Density and volume per atom in a set of crystals that contain calcium

For 12 crystals that contain calcium, the density and volume per atom were obtained from PBEsol calculations carried out with VASP 6.6.1, and the results are collected in the following table. The mean atomic mass given in the table is derived from the composition rather than from the calculations.

| crystal | structure | mean atomic mass (u) | density (g/cm³) | volume per atom (Å³) |
|---|---|---|---|---|
| CaSe | P6_3/mmc | 59.52 | 3.178 | 31.1 |
| CaSe | Cmcm | 59.52 | 3.907 | 25.3 |
| CaIrO3 | Cmcm | 56.06 | 8.319 | 11.2 |
| CaPtCl6 | Fm-3m | 55.98 | 2.979 | 31.2 |
| Ca3Y | Fm-3m | 52.29 | 2.355 | 36.9 |
| Ca3Y | Cu3Au type | 52.29 | 2.297 | 37.8 |
| CaTlH3 | cubic perovskite | 49.50 | 5.553 | 14.8 |
| CaSnCl6 | R-3m | 46.44 | 2.147 | 35.9 |
| Ca3AsP | Pm-3m | 45.23 | 2.559 | 29.4 |
| CaMg | R-3m | 32.19 | 1.684 | 31.7 |
| CaBe | CsCl type | 24.55 | 1.932 | 21.1 |
| CaBeBC | P3m1 | 17.98 | 2.513 | 11.9 |

- A higher density is usually accompanied by a higher mean atomic mass in this table.
- An exception is CaTlH3 compared with CaPtCl6. Its density is higher: 5.553 g/cm³ versus 2.979 g/cm³. Its mean atomic mass is lower: 49.50 u versus 55.98 u.
- The lower density of CaPtCl6 compared with CaTlH3, despite its heavier atoms, follows from the volume per atom, which is 31.2 Å³ for CaPtCl6 and 14.8 Å³ for CaTlH3.